Calculated with PBE in VASP 6.6.1, the gap between filled and empty levels and defect formation energy of 13 selenium vacancies are summarized in the following table.

| crystal | crystal structure | defect | gap between filled and empty levels (eV) | defect formation energy (eV) |
|---|---|---|---|---|
| Zn3Se2S | P3m1 | Se vacancy (site 2 of 2), cell of 23 atoms | 1.28 | 3.310 |
| Zn2SeS | C222 | Se vacancy, +0.75% biaxial strain in the (110) plane, cell of 31 atoms | 1.62 | 3.295 |
| Mn6TeSe5 | R32 | Se vacancy (site 2 of 2), cell of 23 atoms | 0.00 | 3.116 |
| Hf3Se2S4 | – | Se vacancy (site 2 of 2), sheet, cell of 26 atoms | 0.00 | 3.105 |
| Ga2TeSe | – | Se vacancy, sheet, cell of 35 atoms | 0.49 | 3.060 |
| Cd8TeSe3S4 | Pm | Se vacancy (site 1 of 3), cell of 31 atoms | 0.43 | 2.746 |
| NaCrSe2 | R-3m | Se vacancy, cell of 27 atoms | 0.00 | 2.730 |
| ZnCd5Se6 | R3 | Se vacancy (site 1 of 4), cell of 23 atoms | 1.10 | 2.637 |
| WSeS | – | Se vacancy (site 3 of 3), sheet, cell of 26 atoms | 1.18 | 2.491 |
| SnPb3TeSe2S | Pmmm | Se vacancy, cell of 31 atoms | 0.00 | 2.095 |
| In2SeS | – | Se vacancy, sheet, cell of 35 atoms | 0.91 | 2.006 |
| CdHgSeS | Pmm2 | Se vacancy, cell of 31 atoms | 0.83 | 1.575 |
| Sn2SeS3 | Imm2 | Se vacancy, cell of 23 atoms | 0.38 | 1.132 |

In the present data, defect formation energy and gap between filled and empty levels vary largely independently of each other. For the neutral defects studied, energies are given relative to the pure elements, with which atoms are exchanged.